# Elastic constant C13 and volume per atom of crystals of space group I4/mmm

The table below lists the elastic constant C13 and volume per atom of 18 crystals of space group I4/mmm, as calculated with SevenNet-0 in SevenNet.

```
crystal     C13 (GPa)  volume per atom (Å³)
Al8Co            65.7                  15.4
Hf2Nb3N5        195.4                  11.4
Ag5Au4          100.9                  18.1
Ce2AsO2          46.2                  18.8
In2Co            55.2                  18.8
HfCu2Si2        106.9                  14.2
Al2SeO2          21.3                  12.4
Ni2PdPt         197.2                  13.3
Ge3Te2Se          4.3                  25.9
Mg4CuSe5         42.9                  20.4
Zr4CrC2N3       121.3                  12.0
Fe2CoPt         148.9                  12.5
ZrAl8Co4         81.3                  13.9
NiCu2Ag         118.1                  13.1
CaMg2Sn2S5       34.8                  22.4
Co2IrSi6        164.9                  13.8
Mg4CuS5          48.8                  17.2
Ba3V2O7          58.8                  14.7
```

The highest elastic constant C13 in the table belongs to Ni2PdPt (197.2 GPa), the lowest to Ge3Te2Se (4.3 GPa). In general, a higher elastic constant C13 goes together with a smaller volume per atom in this set, although the relation is not strict. The tendency does not hold for Ag5Au4 and Al2SeO2. With an elastic constant C13 of 100.9 GPa, Ag5Au4 exceeds Al2SeO2 (21.3 GPa) in this respect, but its volume per atom of 18.1 Å³ is larger than that of Al2SeO2, which is 12.4 Å³. The 3 crystals that contain selenium have a mean elastic constant C13 of 22.8 GPa, against 103.0 GPa for the remaining entries.